Results for films with (110) faces: electron affinity, ionisation energy and minimum direct gap

The following values of electron affinity, ionisation energy and minimum direct gap were obtained from rev-vdW-DF2 calculations in CP2K for 8 films with (110) faces. The structures entering these calculations were taken from an earlier relaxation with PBE.

| crystal | crystal structure | film | electron affinity (eV) | ionisation energy (eV) | minimum direct gap (eV) |
|---|---|---|---|---|---|
| TaAgS3(110) | Cmcm | 9.9 Å | 5.456 | 5.69 | 0.5 |
| SiSnC2(110) | I-42d | 10.1 Å | 4.898 | 5.39 | 0.6 |
| ReMoTe2S2(110) | Imm2 | 10.2 Å | 4.533 | 4.73 | 0.3 |
| AgGaS2(110) | I-42d | 6.1 Å | 4.372 | 6.19 | 1.9 |
| TiPtSi(110) | half-Heusler | 10.4 Å | 4.217 | 4.36 | 0.1 |
| GaSb(110) | zinc blende | 4.4 Å | 4.068 | 4.94 | 1.3 |
| GaCuSe2(110) | I-42d | 4.0 Å | 3.825 | 5.58 | 1.8 |
| Si2Sn(110) | Imma | 9.7 Å, H-capped | 3.530 | 4.78 | 1.6 |

On the whole, a larger minimum direct gap goes together with a higher ionisation energy in this table. One exception concerns Si2Sn(110) and TaAgS3(110). The minimum direct gap is larger for Si2Sn(110) (1.6 eV) than for TaAgS3(110) (0.5 eV), while the ionisation energy of Si2Sn(110), at 4.78 eV, is lower than that of TaAgS3(110), at 5.69 eV. For the 3 crystals that contain gallium, the minimum direct gap averages 1.7 eV. The other crystals average 0.6 eV.